### Calcium-doped crystals, substitution energy, maximum atomic spin moment and maximum gap near the Fermi level

Listed below are substitution energy, maximum atomic spin moment and maximum gap near the Fermi level of 8 calcium-doped crystals. All values were calculated with PBEsol using VASP.

```json
[
  {"crystal": "YGa2InN4", "crystal structure": "I-4", "defect": "Ca-doped, cell of 32 atoms", "substitution energy (eV)": 2.697, "max. spin moment of an atom (μB)": 0.15, "max. gap near the Fermi level (eV)": 1.100},
  {"crystal": "LiNbO3", "crystal structure": "R3c", "defect": "Ca-doped, cell of 40 atoms", "substitution energy (eV)": 7.871, "max. spin moment of an atom (μB)": 0.47, "max. gap near the Fermi level (eV)": 2.718},
  {"crystal": "KLaF4", "crystal structure": "Pmn2_1", "defect": "Ca-doped, cell of 24 atoms", "substitution energy (eV)": 0.814, "max. spin moment of an atom (μB)": 0.21, "max. gap near the Fermi level (eV)": 6.930},
  {"crystal": "NiO", "crystal structure": "R-3m", "defect": "Ca-doped, cell of 28 atoms", "substitution energy (eV)": -4.514, "max. spin moment of an atom (μB)": 1.29, "max. gap near the Fermi level (eV)": 0.559},
  {"crystal": "GaN", "crystal structure": "wurtzite", "defect": "Ca-doped, cell of 36 atoms", "substitution energy (eV)": 1.858, "max. spin moment of an atom (μB)": 0.13, "max. gap near the Fermi level (eV)": 1.796},
  {"crystal": "NaInF4", "crystal structure": "R-3m", "defect": "Ca-doped, cell of 24 atoms", "substitution energy (eV)": -1.100, "max. spin moment of an atom (μB)": 0.19, "max. gap near the Fermi level (eV)": 4.351},
  {"crystal": "ScIn3O6", "crystal structure": "R3", "defect": "Ca-doped, cell of 40 atoms", "substitution energy (eV)": 4.027, "max. spin moment of an atom (μB)": 0.06, "max. gap near the Fermi level (eV)": 2.026},
  {"crystal": "InGaZnO4", "crystal structure": "R3m", "defect": "Ca-doped, cell of 28 atoms", "substitution energy (eV)": -1.042, "max. spin moment of an atom (μB)": 0.07, "max. gap near the Fermi level (eV)": 1.539}
]
```

Of all entries, Ca-doped KLaF4 has the largest maximum gap near the Fermi level (6.930 eV) and Ca-doped NiO the smallest (0.559 eV). No clear link between substitution energy and maximum gap near the Fermi level appears here. The maximum gap near the Fermi level averages 1.478 eV among the 3 crystals that contain gallium and 3.317 eV among the rest.